Runs with PBE in Quantum ESPRESSO give the mean nearest-neighbour distance, surface energy and minimum direct gap of 8 films that contain copper shown below.

```
crystal	crystal structure	film	mean nearest-neighbour distance (Å)	surface energy (J/m²)	minimum direct gap (eV)
CuAuI2(11-20)	P3m1	8.9 Å	2.5506	-0.10	1.9
InCuSeS(11-20)	R3m	4.0 Å	2.3605	0.21	1.4
Cu3AgO2(0001)	R-3m	9.2 Å	1.9255	0.18	1.0
GaCuS2(11-20)	P3m1	5.7 Å	2.2482	0.26	1.0
CuInS2(110)	I-42d	5.9 Å	2.3034	0.39	0.9
RbCuTe(100)	P4/nmm	9.4 Å	2.8576	0.13	0.7
Cu2O(111)	Pn-3m	7.5 Å	1.8580	0.77	0.6
AlIn2Cu3O6(100)	C2/m	14.3 Å	1.8927	1.59	0.2
```

The largest minimum direct gap belongs to CuAuI2(11-20) (1.9 eV), the smallest to AlIn2Cu3O6(100) (0.2 eV). Sorting by minimum direct gap roughly reverses the order by surface energy: the larger the minimum direct gap, the lower the surface energy, on the whole. Compare GaCuS2(11-20) with RbCuTe(100): the minimum direct gap of GaCuS2(11-20) is larger at 1.0 eV (against 0.7 eV), but its surface energy of 0.26 J/m² is higher than the 0.13 J/m² of RbCuTe(100). The 3 crystals that contain oxygen have a mean minimum direct gap of 0.6 eV, the rest 1.2 eV.